# Band gaps of crystals that contain zinc, calculated values

For this sheet I ran LDA calculations in VASP on 11 crystals that contain zinc. The table gives the resulting band gaps. I did not relax the structures again, as this had been done beforehand with PBE. I obtained the mean atomic mass from the formula of each crystal, not from the calculations.

| crystal | mean atomic mass (u) | band gap (eV) |
|---|---|---|
| ZnNiAgPd (Cm) | 85 | 0.0 |
| MgZn3CdSe5 (R3m) | 73 | 0.7 |
| V3Zn8Pd (P4/mmm) | 65 | 0.0 |
| TiZn2 (P6_3/mmc) | 60 | 0.0 |
| ZnCdO2 (P-4m2) | 52 | 0.0 |
| ZnO (P6_3mc) | 41 | 0.6 |
| ZnCuO2 (Ima2) | 40 | 0.0 |
| Zn2GeO4 (spinel) | 38 | 1.1 |
| Mg2Zn2Si4P5N3 (P1) | 31 | 1.0 |
| MgZnO2 (Pmn2_1) | 30 | 1.7 |
| MgZnO2 (Cm) | 30 | 1.8 |

Split into two groups, the table gives a mean band gap of 1.3 eV for the 4 crystals that contain magnesium and 0.2 eV for all others. In most cases, the crystal with the higher mean atomic mass has the smaller band gap. The tendency does not hold for MgZn3CdSe5 and ZnCuO2: although the mean atomic mass of MgZn3CdSe5 (73 u) is higher than that of ZnCuO2 (40 u), the band gap of MgZn3CdSe5 (0.7 eV) is larger than that of ZnCuO2 (0.0 eV).